# Calculated band gap, volume per atom and Young's modulus of crystals that contain silver

The following 7 crystals that contain silver are listed with their band gap, volume per atom and Young's modulus, as calculated with HSE12s in the unnamed program. Calculations of this kind do not show whether all of these crystals can be made, and some of them exist only on paper.

<table>
<tr><th>crystal</th><th>band gap (eV)</th><th>volume per atom (Å³)</th><th>Young's modulus (GPa)</th></tr>
<tr><td>YAgS2 (P-42_1m)</td><td>2.29</td><td>21.949</td><td>85.83</td></tr>
<tr><td>ScAgS2 (P-42_1m)</td><td>1.77</td><td>19.435</td><td>91.07</td></tr>
<tr><td>YScAg2S4 (Cmm2)</td><td>2.02</td><td>20.608</td><td>91.36</td></tr>
<tr><td>Al3NiAg2 (P4/mmm)</td><td>0.00</td><td>14.893</td><td>106.68</td></tr>
<tr><td>Al2NiAg (Heusler)</td><td>0.00</td><td>13.879</td><td>118.63</td></tr>
<tr><td>AlGaAg2O4 (R-3m)</td><td>2.69</td><td>11.378</td><td>152.43</td></tr>
<tr><td>Al4Co2AgRu (I4/mmm)</td><td>0.00</td><td>12.650</td><td>279.12</td></tr>
</table>

Of the crystals in the table, Al4Co2AgRu has the highest Young's modulus at 279.12 GPa, and YAgS2 has the lowest, at 85.83 GPa. Crystals with a larger volume per atom tend to have a lower Young's modulus. The trend does not hold everywhere. Compared with ScAgS2, YScAg2S4 has a larger volume per atom (20.608 Å³ against 19.435 Å³), but its Young's modulus is higher (91.36 GPa against 91.07 GPa).